Density and mean nearest-neighbour distance across a set of crystals that contain palladium

For 13 crystals that contain palladium, the table gives the density and mean nearest-neighbour distance obtained from PBE calculations in VASP. The mean atomic mass is not a calculated result but follows from the formula.

```
crystal	structure	mean atomic mass (u)	density (g/cm³)	mean nearest-neighbour distance (Å)
Li4CdPdPb2	R3m	82.62	7.13	2.803
Sc2PdPt	Heusler	97.85	8.98	2.864
Mn3CoNiPd	P4mm	64.81	8.17	2.546
GaInCu2Pd2	P-6m2	87.41	9.59	2.581
PdPtBiSb	P3m1	158.06	11.72	2.793
V6FePd	Pm-3	58.49	7.34	2.388
CoPdSi2	P2_1/m	55.38	6.89	2.328
TaPdGe	P4/nmm	120.00	11.57	2.638
Cu3Ag2PdSn2	Pm	93.78	9.42	2.771
NiPdW2	Pmmm	133.20	15.25	2.631
Ag2PdH4	I4/mmm	46.60	7.11	1.863
Co2Cu4PdPt	P4mm	84.19	10.99	2.556
Fe5Pd3Pt2	R-3m	98.86	11.52	2.570
```

Among these crystals, Sc2PdPt has the largest mean nearest-neighbour distance, at 2.864 Å, while Ag2PdH4 has the smallest, at 1.863 Å. Where the mean atomic mass is higher, the mean nearest-neighbour distance is usually larger too. An exception is Fe5Pd3Pt2 against Li4CdPdPb2: Fe5Pd3Pt2 has the higher mean atomic mass of the two (98.86 u against 82.62 u), yet its mean nearest-neighbour distance of 2.570 Å is smaller than that of Li4CdPdPb2 (2.803 Å).